Surface energy and mean nearest-neighbour distance of films with (010) faces

The table below lists the surface energy and mean nearest-neighbour distance of 7 films with (010) faces, all calculated with vdW-DF-C09 in SIESTA.

```
crystal      crystal structure    film  surface energy (J/m²)  mean nearest-neighbour distance (Å)
YIn2N3(010)               Immm   9.7 Å                  1.199                               2.3308
LaYO3(010)              P2_1/m   7.5 Å                  1.478                               2.2279
CaF2(010)                 Pnma   5.5 Å                  0.986                               2.2074
Ag3O4(010)              P2_1/c  13.8 Å                  1.206                               2.0518
LaTaO4(010)               P2/c  11.3 Å                  0.943                               1.9879
TiWO4(010)                Cmmm  10.4 Å                  1.293                               1.9350
TiNbO4(010)               Cmmm   6.8 Å                  0.996                               1.9108
```

In this set of crystals, knowing the mean nearest-neighbour distance tells us little about the surface energy. The two show no clear connection. The highest surface energy in the table belongs to LaYO3(010) (1.478 J/m²), the lowest to LaTaO4(010) (0.943 J/m²).